### Lithium interstitials in crystals that contain oxygen: maximum shift of a host atom and maximum gap near the Fermi level

For 11 lithium interstitials in crystals that contain oxygen, the maximum shift of a host atom and maximum gap near the Fermi level were calculated with PBEsol, using VASP, and the results are collected in the table.

```json
[
  {"crystal": "NaAgO", "crystal structure": "I4/mmm", "defect": "Li interstitial, cell of 37 atoms", "max. shift of a host atom (Å)": 3.109, "max. gap near the Fermi level (eV)": 0.7},
  {"crystal": "BSbO4", "crystal structure": "I-4", "defect": "Li interstitial, cell of 25 atoms", "max. shift of a host atom (Å)": 0.712, "max. gap near the Fermi level (eV)": 1.6},
  {"crystal": "Sc2AlGaO6", "crystal structure": "R3", "defect": "Li interstitial, cell of 41 atoms", "max. shift of a host atom (Å)": 0.538, "max. gap near the Fermi level (eV)": 3.7},
  {"crystal": "Na3ClO", "crystal structure": "Pm-3m", "defect": "Li interstitial, cell of 41 atoms", "max. shift of a host atom (Å)": 0.476, "max. gap near the Fermi level (eV)": 1.9},
  {"crystal": "ZnIn4CdO8", "crystal structure": "F-43m", "defect": "Li interstitial, cell of 29 atoms", "max. shift of a host atom (Å)": 0.349, "max. gap near the Fermi level (eV)": 0.9},
  {"crystal": "AlGa2InO6", "crystal structure": "R3", "defect": "Li interstitial, cell of 41 atoms", "max. shift of a host atom (Å)": 0.287, "max. gap near the Fermi level (eV)": 2.6},
  {"crystal": "TaSbO5", "crystal structure": "Amm2", "defect": "Li interstitial, cell of 29 atoms", "max. shift of a host atom (Å)": 0.206, "max. gap near the Fermi level (eV)": 1.2},
  {"crystal": "GeO2", "crystal structure": "P4_2/mnm", "defect": "Li interstitial, cell of 25 atoms", "max. shift of a host atom (Å)": 0.168, "max. gap near the Fermi level (eV)": 1.7},
  {"crystal": "CaSnO3", "crystal structure": "R-3", "defect": "Li interstitial, cell of 31 atoms", "max. shift of a host atom (Å)": 0.167, "max. gap near the Fermi level (eV)": 3.0},
  {"crystal": "SiGeSn2O8", "crystal structure": "Cmm2", "defect": "Li interstitial, cell of 25 atoms", "max. shift of a host atom (Å)": 0.153, "max. gap near the Fermi level (eV)": 1.7},
  {"crystal": "ZnO", "crystal structure": "zinc blende", "defect": "Li interstitial, cell of 33 atoms", "max. shift of a host atom (Å)": 0.144, "max. gap near the Fermi level (eV)": 0.6}
]
```

Sorting by maximum gap near the Fermi level does not put the maximum shift of a host atom values into any recognisable order. The maximum gap near the Fermi level spans from 0.6 eV for the Li interstitial in ZnO to 3.7 eV for the Li interstitial in Sc2AlGaO6.